Elastic constant C12, Young's modulus and formation energy of crystals that contain strontium

For 10 crystals that contain strontium, the table gives elastic constant C12, Young's modulus and formation energy. The values come from PBE calculations run in CP2K 2026.2.

```
crystal                C12 (GPa)  Young's modulus (GPa)  formation energy (eV/atom)
BaSrHf2O6 (I-42m)             80                    246                      -3.420
Sr2TiSnO6 (Fm-3m)             84                    228                      -2.595
BaSrZr2O6 (I-42m)             77                    219                      -3.286
Sr2NbSbO6 (P4/mmm)            67                    119                      -2.288
BaSrZn2Ge2 (P-6m2)            27                     70                      -0.497
Sr2AsH (P4/mmm)               29                     61                      -0.859
SrIn2Si2 (I4/mmm)             49                     33                      -0.059
SrCuSb (half-Heusler)         20                     31                      -0.522
SrLi3InTe4 (P-43m)            22                     21                      -0.778
SrLi3ScTe4 (P-43m)            25                     18                      -1.019
```

The highest elastic constant C12 in the table belongs to Sr2TiSnO6, at 84 GPa, and the lowest to SrCuSb, at 20 GPa. On the whole, elastic constant C12 follows Young's modulus: where the Young's modulus is higher, the elastic constant C12 tends to be higher. BaSrZn2Ge2 and SrIn2Si2 go against this: BaSrZn2Ge2 has the higher Young's modulus of the two (70 GPa against 33 GPa), yet its elastic constant C12 is lower, 27 GPa against 49 GPa. Averaged over the 4 crystals that contain oxygen, the elastic constant C12 is 77 GPa. The remaining crystals average 29 GPa.